Density and mean nearest-neighbour distance of crystals that contain germanium

The table below lists the density and mean nearest-neighbour distance of 14 crystals that contain germanium, calculated with PET-OMat-S in UPET 0.3.1. The mean atomic mass is included for comparison. It follows from the formula and was not calculated.

```
crystal	structure	density (g/cm³)	mean nearest-neighbour distance (Å)	mean atomic mass (u)
Ge2Sn2Te3Se	P4/mmm	6.08	3.01	105.56
Sc2Au2GeSn	P-4m2	8.53	2.76	112.53
CeAg2Ge2	I4/mmm	8.01	2.71	100.22
Mo2SiGe3	Amm2	8.13	2.66	72.98
TiGe2	Cmcm	6.52	2.64	64.38
VGe2Sb	R3m	6.56	2.61	79.49
Mo5Ge3	P6_3/mcm	9.38	2.56	87.20
ZrCo6PtGe5	P-6m2	9.54	2.47	77.16
Si6GeSn	Cm	3.33	2.42	44.98
CoGe	NiAs type	7.94	2.40	65.78
NiIrSiGe	P2_1/m	10.21	2.38	87.91
NiMoSiGe	P2_1/m	7.32	2.36	63.84
Si5GeC4	R3m	3.42	1.95	26.11
Ge2SnN4	Pm	5.41	1.88	45.71
```

Ge2Sn2Te3Se shows the largest mean nearest-neighbour distance in the table (3.01 Å), while the smallest belongs to Ge2SnN4 (1.88 Å). Taken as a whole, the table shows a tendency for the mean nearest-neighbour distance to be larger in crystals whose mean atomic mass is higher. NiIrSiGe goes against this trend. Its mean atomic mass is higher than that of TiGe2, 87.91 u against 64.38 u. Yet its mean nearest-neighbour distance is smaller, 2.38 Å against 2.64 Å. The tendency is broken again by Mo5Ge3 and Mo2SiGe3. With 87.20 u, the mean atomic mass of Mo5Ge3 is higher than the 72.98 u of Mo2SiGe3, whereas its mean nearest-neighbour distance is smaller, at 2.56 Å compared with 2.66 Å. A similar mean atomic mass does not mean a similar mean nearest-neighbour distance here: Si6GeSn and Ge2SnN4 have mean atomic masses of 44.98 u and 45.71 u, but mean nearest-neighbour distances of 2.42 Å and 1.88 Å.